# Crystals of space group Pmma and their lattice parameter b, density, density of states near the Fermi level and lattice parameter a

I ran rev-vdW-DF2 calculations in CP2K 2026.2 for 6 crystals of space group Pmma. The table gives their lattice parameter b, density, density of states near the Fermi level and lattice parameter a.

| crystal | b (Å) | density (g/cm³) | DOS within 0.2 eV of the Fermi level (states/eV per atom) | a (Å) |
|---|---|---|---|---|
| NbAg | 2.7716 | 9.5 | 0.639 | 4.765 |
| AgMo | 2.6859 | 10.3 | 0.831 | 4.635 |
| AgW | 2.7210 | 14.7 | 0.723 | 4.625 |
| SnC | 3.5718 | 5.8 | 0.388 | 3.186 |
| GeC | 3.2818 | 5.5 | 0.182 | 3.171 |
| SiC | 3.1139 | 3.1 | 0.122 | 3.027 |

The density of states near the Fermi level ranges from 0.122 states/eV per atom for SiC to 0.831 states/eV per atom for AgMo. Crystals with a higher density mostly have a higher density of states near the Fermi level as well. It is a tendency, not a strict rule. AgW and AgMo go against this. AgW has the higher density, 14.7 g/cm³ against 10.3 g/cm³. Yet its density of states near the Fermi level is lower, 0.723 states/eV per atom against 0.831 states/eV per atom. 3 crystals in the table contain carbon. Their mean density of states near the Fermi level is 0.231 states/eV per atom, against 0.731 states/eV per atom for the others. In the series SiC 0.122 states/eV per atom, GeC 0.182 states/eV per atom, SnC 0.388 states/eV per atom, one element moves down its group. Each step raises the density of states near the Fermi level.